# Silicon-doped crystals, with calculated distance to the site's neighbours, substitution energy and change in volume per atom

Calculations with LDA in VASP gave the distance to the site's neighbours, substitution energy and change in volume per atom shown here. The table contains 19 silicon-doped crystals.

| crystal | crystal structure | defect | mean distance to neighbours (Å) | substitution energy (eV) | change in volume (%) |
|---|---|---|---|---|---|
| C | diamond | Si-doped, cell of 54 atoms | 1.72 | 4.4 | 3.01 |
| HfTa2C3 | Immm | Si-doped, −1.5% biaxial strain in the (001) plane, cell of 30 atoms | 2.38 | 4.1 | 1.73 |
| Al2CdS4 | I-4 | Si-doped, cell of 35 atoms | 2.14 | 3.0 | 0.95 |
| AlGa4P5 | R3m | Si-doped, cell of 30 atoms | 2.38 | 2.3 | 0.71 |
| Al2SbAs | R3m | Si-doped, cell of 28 atoms | 2.53 | 1.8 | 0.03 |
| BeSnAs2 | R3m | Si-doped, cell of 28 atoms | 2.35 | 1.7 | -0.27 |
| Al3GaO6 | R3 | Si-doped, cell of 40 atoms | 1.82 | 1.6 | 1.07 |
| Al4InSbAs4 | Imm2 | Si-doped, cell of 30 atoms | 2.51 | 1.5 | -0.24 |
| CeOs4P12 | Im-3 | Si-doped, cell of 34 atoms | 2.37 | 1.1 | 0.30 |
| Mg2SnPCl3 | P4/mmm | Si-doped, cell of 28 atoms | 2.68 | 0.9 | 0.62 |
| AlGaIn4As6 | P3m1 | Si-doped, cell of 36 atoms | 2.39 | 0.8 | -0.91 |
| GaAlN2 | P3m1 | Si-doped, cell of 36 atoms | 1.77 | 0.7 | 0.07 |
| Ta3AlC2 | P6_3/mmc | Si-doped, cell of 48 atoms | 2.92 | 0.2 | -0.45 |
| Ge3Sn | R3m | Si-doped, +0.5% biaxial strain in the (0001) plane, cell of 28 atoms | 2.46 | 0.2 | -0.25 |
| Ti4AlGeC2 | P-6m2 | Si-doped, cell of 32 atoms | 2.85 | 0.1 | -0.35 |
| TiAl2 | I4_1/amd | Si-doped, cell of 24 atoms | 2.78 | -0.1 | -0.94 |
| InIrBi | half-Heusler | Si-doped, cell of 24 atoms | 2.53 | -0.2 | -2.16 |
| TiNbAl2Ru4 | P4/mmm | Si-doped, cell of 32 atoms | 2.57 | -0.6 | -0.45 |
| TiAlRu2 | Heusler | Si-doped, cell of 32 atoms | 2.55 | -0.7 | -0.47 |

The change in volume per atom and the substitution energy tend to rise together. Where the change in volume per atom is larger, the substitution energy is mostly higher too. Si-doped Mg2SnPCl3 and Si-doped BeSnAs2 go against this tendency. Si-doped Mg2SnPCl3 has the larger change in volume per atom of the two (0.62 % against -0.27 %). Yet its substitution energy is lower (0.9 eV against 1.7 eV). Another exception is the pair of Si-doped Ti4AlGeC2 and Si-doped AlGaIn4As6. Si-doped Ti4AlGeC2 has the larger change in volume per atom, with -0.35 % against -0.91 %. Yet the substitution energy of Si-doped Ti4AlGeC2 is lower, with 0.1 eV against 0.8 eV. Among the crystals, 4 contain titanium. Their mean substitution energy is -0.3 eV, against 1.6 eV for the rest. The pure elements serve as the source and sink of exchanged atoms. All defects are neutral.